## Density of states near the Fermi level and net spin moment per atom of crystals of space group R3

For 8 crystals of space group R3, the density of states near the Fermi level and net spin moment per atom were calculated with optB88-vdW in VASP and collected in the table below. The crystal structures had been relaxed beforehand with PBEsol. The column of mean atomic masses was obtained from the formulas, not from the calculations.

```
crystal     DOS within 0.2 eV of the Fermi level (states/eV per atom)  mean atomic mass (u)  net moment per atom (μB)
MnCo3Sn3Pb                                                       0.82                    99                     0.326
MnCo3Ge3Pb                                                       0.69                    82                     0.284
InCo4Ge3                                                         0.75                    71                     0.133
GaCo4Ge3                                                         0.72                    65                     0.130
MnCo3Si3Pb                                                       0.58                    65                     0.257
ZnCo4Ge3                                                         0.61                    65                     0.247
AlCo4Ge3                                                         0.70                    60                     0.129
Co3RuSi4                                                         0.60                    49                     0.101
```

A higher mean atomic mass mostly went together with a larger net spin moment per atom. The tendency did not hold for InCo4Ge3 and MnCo3Si3Pb. With a higher mean atomic mass (71 u against 65 u), InCo4Ge3 nevertheless had the smaller net spin moment per atom of the two (0.133 μB against 0.257 μB). The 3 crystals that contain lead had a mean net spin moment per atom of 0.289 μB, the others a mean of 0.148 μB.